# Crystals of space group P4/m: net spin moment per atom and lattice parameter c

The table lists the net spin moment per atom and lattice parameter c of 9 crystals of space group P4/m, calculated with PBE+U in VASP. The mean atomic mass is not a result of the calculations but follows from the formula.

| crystal | net moment per atom (μB) | mean atomic mass (u) | c (Å) |
|---|---|---|---|
| SrFe5O8 | 0.00 | 35.35 | 3.371 |
| BaNbMn4O8 | 0.00 | 41.28 | 4.249 |
| Ba4CaV5O15 | 0.20 | 43.36 | 4.018 |
| SrNbNi4O8 | 0.38 | 38.81 | 4.163 |
| Ba4CaCr5O15 | 0.40 | 43.57 | 4.034 |
| Ca3Gd4Pt4Sn13 | 1.20 | 128.03 | 4.612 |
| Gd7InFe4Ge12 | 1.89 | 96.27 | 4.268 |
| Eu7InCo4Ge12 | 2.05 | 95.24 | 4.445 |
| Eu7Ga12InCo4 | 2.11 | 93.79 | 4.495 |

Crystals with a larger net spin moment per atom mostly have a higher mean atomic mass as well. Compare Eu7Ga12InCo4 with Ca3Gd4Pt4Sn13: Eu7Ga12InCo4 has the larger net spin moment per atom (2.11 μB versus 1.20 μB) but the lower mean atomic mass (93.79 u versus 128.03 u). Averaged over the 3 crystals that contain indium, the net spin moment per atom is 2.02 μB. The remaining crystals average 0.36 μB.